# Formation energy and minimum direct gap for crystals of space group R3m

These are my r2SCAN results from the unnamed code for 10 crystals of space group R3m, listing the formation energy and minimum direct gap of each.

```
crystal     formation energy (eV/atom)  minimum direct gap (eV)
Al7Sb2As4P                      -0.499                      1.2
ZrTiSn2O6                       -2.543                      2.5
CdHgS2                          -0.525                      0.5
Al6GaP7                         -0.716                      2.6
Al5AsP3N                        -0.657                      0.4
Al2GaInBP5                      -0.362                      0.4
Zn2Cd2SeS3                      -0.851                      1.6
BaMgTi2O6                       -3.140                      3.0
Ga2O3                           -2.001                      2.7
BeCd4Te4Se                      -0.528                      1.0
```

Crystals with a larger minimum direct gap mostly have a lower formation energy, though not in every case. I'd point to Al7Sb2As4P and Al5AsP3N as one exception. The minimum direct gap is 1.2 eV for Al7Sb2As4P and 0.4 eV for Al5AsP3N, while the formation energy is -0.499 eV/atom for Al7Sb2As4P and -0.657 eV/atom for Al5AsP3N, so the formation energy of Al7Sb2As4P is higher despite its larger minimum direct gap. The mean formation energy is -2.561 eV/atom among the 3 crystals that contain oxygen, against -0.591 eV/atom among those that don't. I get the highest formation energy for Al2GaInBP5, -0.362 eV/atom, and the lowest formation energy for BaMgTi2O6, -3.140 eV/atom. I should add that a calculation like this does not show whether all of these crystals can be made, and some exist only on paper.